We calculate the electron affinity, mean nearest-neighbour distance and ionisation energy of 10 films with (11-20) faces with PBEsol, using GPAW, and collect the values in the table below.

```
crystal            crystal structure                   film  electron affinity (eV)  mean nearest-neighbour distance (Å)  ionisation energy (eV)
ZnGeN2(11-20)                    R3m                  9.6 Å                     5.1                                 1.86                    5.39
CuScO2(11-20)               P6_3/mmc                  6.4 Å                     2.2                                 1.87                    4.41
CdGeN2(11-20)                   P3m1                  4.9 Å                     5.1                                 1.91                    5.37
MnCdSeS(11-20)                   R3m                  3.8 Å                     4.4                                 2.42                    4.73
Li2AlCuAs2(11-20)                R3m                  4.1 Å                     2.7                                 2.43                    3.88
GeS(11-20)                       R3m                  7.5 Å                     4.0                                 2.44                    4.88
CdS(11-20)                         –  8 Å, S at the surface                     4.3                                 2.46                    6.12
Ge2SnSe3(11-20)                 P3m1                  6.0 Å                     4.2                                 2.53                    4.60
MnHgTeSe(11-20)                 P3m1                  6.6 Å                     4.6                                 2.54                    4.80
ZnCd2Te3(11-20)                 P3m1                  6.7 Å                     3.7                                 2.68                    5.26
```

Across these crystals, knowing the electron affinity tells little about the mean nearest-neighbour distance. The mean nearest-neighbour distance ranges from 1.86 Å for ZnGeN2(11-20) to 2.68 Å for ZnCd2Te3(11-20).